**Formation energy and mean nearest-neighbour distance of crystals of space group Pc**

For this part of the report, 12 crystals of space group Pc were calculated with SevenNet-l3i5 in SevenNet 0.13.0, and their formation energy and mean nearest-neighbour distance are given in the table. The mean atomic mass was not calculated in the runs. It was worked out from the chemical formula.

```
crystal    mean atomic mass (u)  formation energy (eV/atom)  mean nearest-neighbour distance (Å)
Mg2SiGeN4                  25.7                       -0.91                                1.872
ZrGeO4                     38.0                       -2.44                                1.888
HfSiO4                     45.1                       -3.01                                1.782
HfTiO4                     48.4                       -3.28                                1.946
TiSnS4                     49.1                       -0.63                                2.478
ZrHfO4                     55.6                       -3.45                                2.083
HfNbO4                     55.9                       -2.92                                2.081
ZrSnS4                     56.4                       -0.79                                2.590
HfSnS4                     70.9                       -0.80                                2.579
Nb2AsP                     72.9                       -0.84                                2.573
AlGa3Sb4                   90.4                       -0.14                                2.676
TaNbAsP                    94.9                       -0.79                                2.562
```

When the crystals were compared, those with a larger mean nearest-neighbour distance mostly also had a higher formation energy. The trend was broken by ZrHfO4 and Mg2SiGeN4: although the mean nearest-neighbour distance of ZrHfO4 (2.083 Å) was larger than that of Mg2SiGeN4 (1.872 Å), its formation energy (-3.45 eV/atom) was lower than that of Mg2SiGeN4 (-0.91 eV/atom). Another exception was HfSnS4 compared with TiSnS4. With 2.579 Å, HfSnS4 had the larger mean nearest-neighbour distance (against 2.478 Å for TiSnS4), yet we obtained a lower formation energy for HfSnS4, -0.80 eV/atom against -0.63 eV/atom. Going down the group in the series TiSnS4 -0.63 eV/atom, ZrSnS4 -0.79 eV/atom, HfSnS4 -0.80 eV/atom, the formation energy fell each time. The formation energy ranged from -3.45 eV/atom for ZrHfO4 to -0.14 eV/atom for AlGa3Sb4. The mean formation energy was -3.02 eV/atom for the 5 crystals that contain oxygen and -0.70 eV/atom for the remaining ones.